Surface energy and mean nearest-neighbour distance of films that contain bismuth

Using SevenNet 0.13.0 with SevenNet-0, we calculated the surface energy and mean nearest-neighbour distance for 8 films that contain bismuth. The table shows what came out.

| crystal | crystal structure | film | surface energy (J/m²) | mean nearest-neighbour distance (Å) |
|---|---|---|---|---|
| ZrCoBi(110) | half-Heusler | 10.9 Å | 1.06 | 2.631 |
| Sr2ScBiO6(11-20) | R-3 | 5.8 Å | 0.82 | 2.117 |
| NaBiO3(11-20) | R-3 | 8.4 Å | 0.79 | 2.147 |
| Ba2TaBiO6(010) | C2/m | 12.2 Å | 0.55 | 2.154 |
| Bi2SO2(100) | I4/mmm | 7.6 Å | 0.31 | 2.316 |
| CaBi2(001) | Cmcm | 9.1 Å | 0.31 | 3.148 |
| InBi(110) | zinc blende | 9.7 Å | 0.29 | 2.907 |
| SrBi3(111) | Cu3Au type | 11.5 Å | 0.21 | 3.395 |

The mean nearest-neighbour distance and the surface energy mostly move in opposite directions here. The tendency does not hold everywhere. Compare ZrCoBi(110) and NaBiO3(11-20): the mean nearest-neighbour distance is 2.631 Å for ZrCoBi(110) and 2.147 Å for NaBiO3(11-20), while the surface energy is 1.06 J/m² for ZrCoBi(110) and 0.79 J/m² for NaBiO3(11-20), so the surface energy of ZrCoBi(110) is higher. The largest mean nearest-neighbour distance belongs to SrBi3(111) (3.395 Å). The smallest mean nearest-neighbour distance belongs to Sr2ScBiO6(11-20) (2.117 Å).